This table reports calculated band gap, shear modulus and Poisson's ratio for 9 crystals that contain bromine. All values come from PBEsol calculations performed in VASP.

```
crystal,structure,band gap (eV),shear modulus (GPa),Poisson's ratio
Au4BrN,P-43m,1.01,2.9,0.48
Tl3IBr2,P-6m2,1.61,5.8,0.37
K4I3Br,Pm-3m,3.93,6.5,0.28
K4Br3F,Pm-3m,4.22,9.1,0.27
K3BrCl2,I4/mmm,4.67,9.3,0.27
RbNa3Br4,Pm-3m,3.66,9.8,0.28
NaAgBr2,R-3m,1.99,10.9,0.35
LiBr,NiAs type,4.97,17.5,0.25
SrCaBrN,P2/m,1.92,33.4,0.24
```

Au4BrN shows the highest Poisson's ratio in the set, 0.48, while the lowest Poisson's ratio, 0.24, is found for SrCaBrN. In the majority of cases, the crystals of higher shear modulus are those of lower Poisson's ratio. An exception is NaAgBr2. Its shear modulus (10.9 GPa) is higher than that of K4Br3F (9.1 GPa), yet its Poisson's ratio, 0.35, is higher than the 0.27 of K4Br3F.